The band gaps of crystals that contain tellurium

The values in the table below are the band gaps of 12 crystals that contain tellurium, calculated with WC using ABINIT. I should add that the structures used here had already been relaxed with PBEsol. Unlike the other columns, the mean atomic mass was not calculated but simply taken from the formula.

```
crystal        structure  mean atomic mass (u)  band gap (eV)
SrTe           rock salt                107.61          1.581
Mg4TeS3             P3m1                 40.12          1.186
Pb2TeSe             R-3m                155.24          0.390
CdTe         zinc blende                120.00          0.623
PbTe           rock salt                167.40          0.644
TaCu3Te4           P-43m                110.25          1.032
NaYbTe2             R-3m                112.81          0.000
Zn3TeSeS            P3m1                 72.46          0.314
CsLaTe2             R-3m                131.75          1.496
Cd4TeS3             P3m1                 84.18          0.000
ZnCd3Te2Se2           Pm                101.97          0.311
Mg2Cd2Te3Se         Fmm2                 91.90          1.321
```

In this set of crystals, knowing the mean atomic mass tells you little about the band gap.

Keep in mind that these calculations say nothing about whether every one of these crystals can be made, and some are known only on paper.